Table of Young's modulus, elastic constant C13 and density for crystals of space group I4_1md

This entry collects Young's modulus, elastic constant C13 and density of 8 crystals of space group I4_1md, each obtained with r2SCAN in the unnamed code.

```
crystal  Young's modulus (GPa)  C13 (GPa)  density (g/cm³)
NbN                        589        146              8.2
WMoC                       470        181             13.1
TiWN                       349        186             11.4
HfGeO4                     280        158              7.9
TiMoN                      266        150              7.3
TiMoC                      197        112              6.7
LaAlGe                     125         49              5.6
LaIrGe                      77        102              9.8
```

Crystals with a higher elastic constant C13 mostly have a higher Young's modulus as well, though not without exception. TiWN and NbN go against this tendency: TiWN has the higher elastic constant C13 (186 GPa against 146 GPa), yet its Young's modulus is lower (349 GPa against 589 GPa). The mean elastic constant C13 is 103 GPa for the 3 crystals that contain germanium and 155 GPa for all others.